The table below lists the density, elastic constant C12, elastic constant C33 and lattice parameter a of 6 crystals with the wurtzite structure, all calculated with LAK in VASP 6.6.1.

```
crystal  density (g/cm³)  C12 (GPa)  C33 (GPa)  a (Å)
GaSb               5.167      207.2     120.96   4.41
InP                4.528       53.6     142.98   4.22
AlSb               4.012       32.6     116.50   4.42
GaP                3.980       55.4     240.82   3.89
AlAs               3.592       45.9     162.40   4.04
AlP                2.317       57.8     192.38   3.88
```

- The highest elastic constant C33 belongs to GaP (240.82 GPa). The lowest elastic constant C33 belongs to AlSb (116.50 GPa).
- As a rule of thumb for this table, the elastic constant C33 is lower in crystals whose lattice parameter a is larger.
- Not every pair fits. GaP has a lattice parameter a of 3.89 Å and AlP one of 3.88 Å, so the lattice parameter a of GaP is larger, but the elastic constant C33 of GaP is higher: 240.82 GPa, compared with 192.38 GPa for AlP.
- The 3 crystals that contain phosphorus have a mean elastic constant C33 of 192.06 GPa, the others one of 133.29 GPa.
- The series AlP 192.38 GPa, GaP 240.82 GPa, InP 142.98 GPa swaps one element for the next one down its group, and the elastic constant C33 goes up at some steps and down at others.